### Tabulated band gaps for crystals of space group R3m

The band gaps of 8 crystals of space group R3m were calculated with HSE06 by means of VASP. The values are reported in the table below. Prior to these calculations, the structures had been relaxed with PBEsol. It should be borne in mind that the mean atomic mass is determined by the chemical formula alone and was not calculated.

```
crystal    band gap (eV)  mean atomic mass (u)
GdYPt2Sb2           0.82                   147
Sn4TeS7             0.93                    69
ZnHgS2              1.48                    83
Mg4HgTe5            1.52                    94
Ga3InP4             1.97                    56
TaCu3SeS3           2.81                    68
MgSiN2              2.83                    20
LiAgCl2             3.83                    46
```

The band gap and the mean atomic mass are broadly related in the opposite sense, a larger band gap usually going with a lower mean atomic mass. The tendency does not hold for Mg4HgTe5 and Sn4TeS7. Here Mg4HgTe5 has the larger band gap (1.52 eV, against 0.93 eV for Sn4TeS7), but its mean atomic mass, 94 u, is higher than the 69 u found for Sn4TeS7. The values of the band gap extend from 0.82 eV, obtained for GdYPt2Sb2, up to 3.83 eV, obtained for LiAgCl2.